We calculated net spin moments per atom for 12 crystals that contain gadolinium. The method was PBEsol+U. The program was VASP. The results are listed below. The crystal structures were relaxed with PBEsol before these calculations. The mean atomic mass is not a result of the calculations. It follows from the formula.

```
crystal	structure	mean atomic mass (u)	net moment per atom (μB)
Gd2C	R-3m	109	5.136
GdFe3	R-3m	81	2.958
Gd2O3	R-3c	72	2.800
Gd2O3	P-3m1	72	2.800
Gd2GaAu2Bi	P-6m2	165	2.490
GdMgGa	P-62m	84	2.358
GdCo5	P6/mmm	75	2.316
Gd3GaO6	R3	64	2.100
GdGaO3	R3c	55	1.400
Gd2Ti2O7	Fd-3m	47	1.273
GdAl2GaO6	Cm	38	0.700
GdGa3O6	R3	46	0.700
```

The mean net spin moment per atom is 1.682 μB for the 7 crystals that contain oxygen. For the remaining crystals it is 3.052 μB. The net spin moments per atom mostly follow the mean atomic masses. A crystal with a higher mean atomic mass usually has a larger net spin moment per atom. Gd2GaAu2Bi and GdFe3 run against this tendency. The mean atomic mass of Gd2GaAu2Bi is higher, at 165 u against 81 u. Yet its net spin moment per atom is smaller, at 2.490 μB against 2.958 μB.